Table of band gap and Young's modulus for crystals that contain sulfur

Below are band gap and Young's modulus of 12 crystals that contain sulfur. All values were calculated with PBEsol in GPAW.

| crystal | structure | band gap (eV) | Young's modulus (GPa) |
|---|---|---|---|
| TaNbCS | Imm2 | 0.0 | 416 |
| NbS | I4_1md | 0.0 | 270 |
| ZnSiCS | R3m | 0.8 | 210 |
| Ga2CS | P3m1 | 1.1 | 138 |
| LiCrS2 | P-3m1 | 0.4 | 109 |
| ZnSn3S4 | Pm-3m | 0.0 | 74 |
| CdSn3S4 | Pm-3m | 0.0 | 73 |
| SrLi2GeS4 | I-42m | 2.0 | 62 |
| ZnIn2S4 | P-42m | 1.5 | 58 |
| BaSeS | Cc | 0.9 | 34 |
| Na3SbS4 | I-43m | 1.9 | 15 |
| CsTlP2S6 | Imm2 | 1.6 | 12 |

A larger band gap generally goes with a lower Young's modulus here, though not in every case. ZnSiCS and CdSn3S4 go against this: ZnSiCS has the larger band gap (0.8 eV against 0.0 eV) but the higher Young's modulus (210 GPa against 73 GPa).

Crystals that contain carbon (3 of them) average 255 GPa in Young's modulus. The others average 79 GPa. Young's modulus is highest for TaNbCS (416 GPa) and lowest for CsTlP2S6 (12 GPa).